The table below lists the effective electron mass and volume per atom of 10 crystals of space group P-43m, all of which I calculated with LDA in Quantum ESPRESSO 7.5.

```
crystal,electron mass (mₑ),volume per atom (Å³)
Zn4Te3Se,0.086,25.638
Zn4TeSe3,0.087,22.893
Na2Zn3Te4,0.093,28.304
Li2Zn3Te4,0.114,24.918
Al4SbAs3,0.150,23.821
In3BP4,0.282,20.622
Al4AsP3,0.291,20.594
Al4As3P,0.295,21.762
Sr4Cl7F,0.430,24.933
Ba4Cl5F3,0.455,26.551
```

Knowing the effective electron mass of a crystal in this table tells little about its volume per atom.